**On the band gaps of crystals of two elements**

Here we turn to 14 crystals of two elements. Their band gaps, as listed in the table, come from calculations with PBE0@PBE performed in GPAW 26.7.0. For the structures themselves, a prior relaxation with r2SCAN was used. Only the mean atomic mass is independent of the calculations. It is obtained from the formula of each crystal.

```
crystal    structure  mean atomic mass (u)  band gap (eV)
RbBr       CsCl type                 82.69          5.970
MgO         wurtzite                 20.15          5.875
MgS         wurtzite                 28.18          5.204
MgSe        wurtzite                 51.64          4.266
MgTe        wurtzite                 75.95          3.905
B2S3          P3_121                 23.56          3.792
Hf3N4          I-43d                 84.50          3.674
BaSe       rock salt                108.15          3.506
Hf3N4          Fd-3m                 84.50          2.644
BP          wurtzite                 20.89          2.326
CdSe     zinc blende                 95.69          2.095
Si7Ge          P-4m2                 33.65          1.666
Si5Ge3          Cmm2                 44.79          1.493
Si7Sn             Cm                 39.41          1.318
```

Ordering the crystals by mean atomic mass does not bring any clear order into their values of band gap. Along MgO 5.875 eV, MgS 5.204 eV, MgSe 4.266 eV, MgTe 3.905 eV, where only one element changes as one goes down its group, the band gap diminishes from each member to the next.